Calculated basal-plane thermal expansion coefficient at 300 K and elastic constant C11 for crystals that contain oxygen

Here are 18 crystals that contain oxygen, and for each one we've got the basal-plane thermal expansion coefficient at 300 K and elastic constant C11, computed with PBEsol using VASP 6.6.1.

| crystal | structure | basal-plane thermal expansion coefficient at 300 K (×10⁻⁶/K) | C11 (GPa) |
|---|---|---|---|
| KNbO3 | R3m | 4 | 241 |
| InCuO2 | P6_3/mmc | 5 | 179 |
| AlInO3 | P6_3/mmc | 7 | 298 |
| GeO2 | rutile | 7 | 296 |
| NaCoO2 | R-3m | 7 | 334 |
| AlAgO2 | R-3m | 9 | 304 |
| AlCuO2 | R-3m | 9 | 302 |
| GaCuO2 | P6_3/mmc | 9 | 245 |
| ScAgO2 | P6_3/mmc | 10 | 211 |
| BPO4 | I-4 | 12 | 145 |
| MgZn2O3 | P-3m1 | 12 | 303 |
| MgHgO2 | R-3m | 15 | 146 |
| Bi2SeO2 | I4/mmm | 15 | 165 |
| RbSrCO3F | P-6m2 | 22 | 89 |
| SiO2 | P4_32_12 | 22 | 52 |
| SrCu2O2 | I4_1/amd | 28 | 111 |
| RbBrO3 | R3m | 57 | 45 |
| KBrO3 | R3m | 71 | 49 |

The range of basal-plane thermal expansion coefficient at 300 K runs from 4 ×10⁻⁶/K for KNbO3 up to 71 ×10⁻⁶/K for KBrO3. Basal-plane thermal expansion coefficient at 300 K and elastic constant C11 mostly pull in opposite directions in this table. It doesn't hold for MgZn2O3 compared with InCuO2. Its basal-plane thermal expansion coefficient at 300 K is larger (12 ×10⁻⁶/K against 5 ×10⁻⁶/K), yet its elastic constant C11, at 303 GPa, is higher than that of InCuO2, at 179 GPa.